**Maximum atomic spin moment and gap between filled and empty levels of point defects in crystals that contain oxygen**

This table holds the maximum atomic spin moment and gap between filled and empty levels of 12 point defects in crystals that contain oxygen. The numbers come from PBE+D3 calculations run in CP2K 2026.2. The crystal structures were relaxed beforehand with another method, PBE.

```
crystal,crystal structure,defect,max. spin moment of an atom (μB),gap between filled and empty levels (eV)
MgSO4,Cmcm,25% Cu,0.795,1.60
Ba2I2O,Ibam,25% Se,0.780,0.18
MgZn3O4,P-43m,16.7% Cu,0.758,0.69
MgZn2O3,P3m1,"Cu-doped, cell of 36 atoms",0.745,1.07
Al2P3H3O9,P6_3/m,"F-doped, cell of 34 atoms",0.682,1.54
Al3GaO6,R3,"Ga vacancy, cell of 39 atoms",0.556,0.00
NaLi7O4,P-43m,"Cd-doped, cell of 48 atoms",0.504,0.10
AlInO3,R3m,"In vacancy, cell of 34 atoms",0.438,0.11
Zn2GeSnO6,R3,"Zn-on-Sn antisite, cell of 40 atoms",0.218,0.03
MgCdSn2O6,R3,"Mg vacancy, cell of 39 atoms",0.181,0.00
BaSnO3,Cmmm,"Ba vacancy, −1.2% biaxial strain in the (110) plane, cell of 29 atoms",0.159,0.00
ZnCdSn2O6,R3,"In-doped, cell of 40 atoms",0.108,0.00
```

Take the 4 crystals that contain tin. On average, their gap between filled and empty levels is 0.01 eV. The other crystals average 0.66 eV. As a rule, a larger gap between filled and empty levels comes with a larger maximum atomic spin moment. There may be exceptions. Take F-doped Al2P3H3O9 and Ba2I2O with 25% Se. The gap between filled and empty levels of F-doped Al2P3H3O9 is larger (1.54 eV vs. 0.18 eV), but its maximum atomic spin moment is smaller (0.682 μB vs. 0.780 μB). This goes against the trend.